Here are the mean nearest-neighbour distance, work function and density of states near the Fermi level for 7 films with (010) faces. All values were calculated with PBE, using SIESTA 5.4.2.

```
crystal,crystal structure,film,mean nearest-neighbour distance (Å),work function (eV),DOS within 0.2 eV of the Fermi level (states/eV per atom)
HfTiN2(010),Pmmn,4.4 Å,2.148,2.057,0.458
CoNi2PtSi4(010),–,"12 Å, Co at the surface",2.292,4.331,0.499
Ti2NiPtSi4(010),–,"13 Å, Ni at the surface",2.459,4.364,0.578
Ti2Al3Co(010),–,"12 Å, Co at the surface",2.641,3.240,0.922
Ti2Al3Ir(010),–,"12 Å, Ir at the surface",2.692,3.514,0.749
NbMo2(010),Fmmm,9.0 Å,2.720,4.087,0.816
NbWMo(010),Fmm2,6.8 Å,2.737,4.371,1.153
```

On the whole, the mean nearest-neighbour distance tends to be larger where the density of states near the Fermi level is higher. Ti2Al3Co(010) and Ti2Al3Ir(010) go against this. The density of states near the Fermi level of Ti2Al3Co(010) is higher (0.922 states/eV per atom against 0.749 states/eV per atom), but its mean nearest-neighbour distance is smaller than that of Ti2Al3Ir(010) (2.641 Å against 2.692 Å). The density of states near the Fermi level ranges from 0.458 states/eV per atom for HfTiN2(010) to 1.153 states/eV per atom for NbWMo(010).